Comparing change in volume per atom, distance to the site's neighbours and density of states near the Fermi level in point defects in crystals that contain calcium

Here we look at 17 point defects in crystals that contain calcium. For each one, the table gives the change in volume per atom, distance to the site's neighbours and density of states near the Fermi level, calculated with r2SCAN using VASP.

```
crystal      crystal structure                      defect  change in volume (%)  mean distance to neighbours (Å)  DOS within 0.4 eV of the Fermi level (states/eV per atom)
CaCuP                 P6_3/mmc  Ge-doped, cell of 24 atoms                  1.53                           2.3729                                                       0.13
Ca2Sc2P2C                P-6m2                      25% Ge                  1.61                           3.0017                                                       0.20
CaLi2ZrAs4                P4mm                      25% Mg                  2.02                           2.6693                                                       0.23
CaSi2                     R-3m  Sr-doped, cell of 36 atoms                  0.97                           3.1548                                                       0.24
CaAl8Au4Si                P4mm  Pt-doped, cell of 28 atoms                 -0.51                           2.4943                                                       0.28
Ca2Cu6P5                I4/mmm                      20% Te                 12.14                           2.8434                                                       0.29
Ca3Ga8                    Immm                    12.5% Zn                 -1.37                           2.4739                                                       0.31
Ca2GeSn                   Amm2                    12.5% In                  0.18                           2.7636                                                       0.36
Ca3Hf3Sn2C2              P-4m2                    8.33% Ta                 -0.42                           2.4156                                                       0.43
CaPd2              cubic Laves                      25% Na                 -1.52                           3.1944                                                       0.43
CaCu5                   P6/mmm                    16.7% Ta                 -2.32                           3.0191                                                       0.43
CaAl2              cubic Laves                    6.25% Zr                 -1.26                           3.2710                                                       0.44
CaAgGe                   P-62m                    11.1% In                  1.08                           3.1507                                                       0.46
CaMg3                    Fm-3m  Cd-doped, cell of 32 atoms                 -0.97                           3.1882                                                       0.46
CaPd2Si2                I4/mmm  As-doped, cell of 25 atoms                  0.86                           2.5628                                                       0.47
CaPd2Ge2                I4/mmm                      25% Ga                  0.03                           2.5156                                                       0.49
CaPt2              cubic Laves  Cu-doped, cell of 24 atoms                 -0.69                           2.6343                                                       0.55
```

In this table, the distance to the site's neighbours and the change in volume per atom do not seem to be related in any clear way. The crystal with the largest distance to the site's neighbours is CaAl2 with 6.25% Zr (3.2710 Å), and the one with the smallest distance to the site's neighbours is Ge-doped CaCuP (2.3729 Å).